Crystals of three elements: calculated bulk modulus and mean nearest-neighbour distance

This table gives the bulk modulus and mean nearest-neighbour distance of 9 crystals of three elements. Every value was computed with PBE using VASP 6.6.1.

| crystal | structure | bulk modulus (GPa) | mean nearest-neighbour distance (Å) |
|---|---|---|---|
| SrSnPb2 | P4/mmm | 37 | 3.527 |
| In4SbP3 | P-43m | 51 | 2.636 |
| RbMgF3 | cubic perovskite | 65 | 2.232 |
| Ba4TeSe3 | Pm-3m | 34 | 3.386 |
| SnSiO4 | Cmmm | 222 | 1.854 |
| SrZrO3 | cubic perovskite | 153 | 2.260 |
| MoSiAs | P4/nmm | 160 | 2.571 |
| NaMgSb | P4/nmm | 27 | 3.010 |
| MnSnO4 | Cmmm | 193 | 1.944 |

Crystals with a higher bulk modulus mostly have a smaller mean nearest-neighbour distance, though there are exceptions. Consider SrSnPb2 and NaMgSb. Although the bulk modulus of SrSnPb2 is higher (37 GPa against 27 GPa), its mean nearest-neighbour distance is larger: 3.527 Å against 3.010 Å. Among all entries, SrSnPb2 shows the largest mean nearest-neighbour distance (3.527 Å) and SnSiO4 the smallest (1.854 Å).